## Table of films with (010) faces that contain sulfur with ionisation energy, minimum direct gap and mean nearest-neighbour distance

The table holds 7 films with (010) faces that contain sulfur. It lists their ionisation energy, minimum direct gap and mean nearest-neighbour distance. GPAW 26.7.0 was used to compute these with PBE.

```json
[
  {"crystal": "Ga2S3(010)", "crystal structure": "Cc", "film": "13.1 Å", "ionisation energy (eV)": 6.2, "minimum direct gap (eV)": 1.727, "mean nearest-neighbour distance (Å)": 2.2693},
  {"crystal": "Li2ScBiS4(010)", "crystal structure": "C2/m", "film": "3.8 Å", "ionisation energy (eV)": 5.8, "minimum direct gap (eV)": 2.888, "mean nearest-neighbour distance (Å)": 2.4070},
  {"crystal": "AlAgSeS(010)", "crystal structure": "Cc", "film": "12.5 Å", "ionisation energy (eV)": 5.8, "minimum direct gap (eV)": 1.791, "mean nearest-neighbour distance (Å)": 2.3769},
  {"crystal": "AlGa3S6(010)", "crystal structure": "Cm", "film": "3.7 Å", "ionisation energy (eV)": 5.6, "minimum direct gap (eV)": 1.340, "mean nearest-neighbour distance (Å)": 2.2552},
  {"crystal": "Ge5Te4S(010)", "crystal structure": "Cm", "film": "6.2 Å", "ionisation energy (eV)": 5.0, "minimum direct gap (eV)": 0.699, "mean nearest-neighbour distance (Å)": 2.6132},
  {"crystal": "Cs2Rb2Se3S3(010)", "crystal structure": "Cm", "film": "15.9 Å", "ionisation energy (eV)": 4.4, "minimum direct gap (eV)": 1.040, "mean nearest-neighbour distance (Å)": 2.7225},
  {"crystal": "BaS2(010)", "crystal structure": "C2/c", "film": "7.2 Å", "ionisation energy (eV)": 3.6, "minimum direct gap (eV)": 1.208, "mean nearest-neighbour distance (Å)": 2.4525}
]
```

Crystals with a higher ionisation energy mostly have a larger minimum direct gap as well. This is a tendency, not a strict rule. Ge5Te4S(010) and BaS2(010) go against this tendency. Ge5Te4S(010) has the higher ionisation energy, 5.0 eV against 3.6 eV. Yet its minimum direct gap is smaller, 0.699 eV against 1.208 eV. The ionisation energy ranges from 3.6 eV to 6.2 eV. The low end is BaS2(010). The high end is Ga2S3(010).